## Minimum direct gap and surface energy: results for films with (100) faces

For 9 films with (100) faces, minimum direct gap and surface energy were calculated with PBEsol using GPAW. The results are listed below.

```
crystal          crystal structure    film  minimum direct gap (eV)  surface energy (J/m²)
Na5Br2Cl3(100)                C2/m  18.2 Å                    4.442                  0.217
Mg3H2Cl4(100)               I4/mmm  14.6 Å                    3.953                  0.166
HfO2(100)                 P4_2/nmc  14.2 Å                    3.795                  1.294
YAlO3(100)                    Pnma   5.3 Å                    3.282                  1.544
PbBr2(100)                  rutile   7.0 Å                    3.125                  0.125
YSc2InN4(100)                I-4m2   4.6 Å                    0.980                  1.018
ZrSe2(100)                  Pca2_1   6.7 Å                    0.805                  0.855
CdCu2GeSe4(100)              I-42m   8.6 Å                    0.763                  0.709
KCuS2(100)                    Cmcm  13.5 Å                    0.453                  0.208
```

No clear link between surface energy and minimum direct gap appears in these data. At the top of the minimum direct gap range is Na5Br2Cl3(100) with 4.442 eV. At the bottom is KCuS2(100) with 0.453 eV.